# Crystals of three elements: minimum direct gaps

Logged here are 9 crystals of three elements with their minimum direct gaps, computed at the PBE level using GPAW with local orbitals. These runs used structures relaxed previously with PBEsol. Mean atomic masses are worked out from the formulae alone and are not part of the computed results.

| crystal | minimum direct gap (eV) | mean atomic mass (u) |
|---|---|---|
| Cd2TeSe (Cm) | 0.55 | 108 |
| GaInS3 (R32) | 0.64 | 56 |
| GeSnO4 (Cmmm) | 0.76 | 43 |
| BeHgS2 (R3m) | 0.89 | 68 |
| Sc2PbS4 (Pnma) | 1.66 | 61 |
| SiSn3C4 (P-43m) | 1.78 | 54 |
| AlInO3 (C2/m) | 2.05 | 38 |
| TiSiO4 (P2) | 3.90 | 23 |
| HfSiO4 (P2) | 4.79 | 45 |

Of the crystals listed, HfSiO4 has the largest minimum direct gap, at 4.79 eV, whilst Cd2TeSe has the smallest, at 0.55 eV. Where the mean atomic mass is higher, the minimum direct gap is mostly smaller, though not in every case.

Compare BeHgS2 and GaInS3. Although BeHgS2 has the higher mean atomic mass (68 u, with 56 u for GaInS3), its minimum direct gap is larger, at 0.89 eV against 0.64 eV. Averaged over the 3 crystals that contain silicon, the minimum direct gap is 3.49 eV. For the remainder the average is 1.09 eV.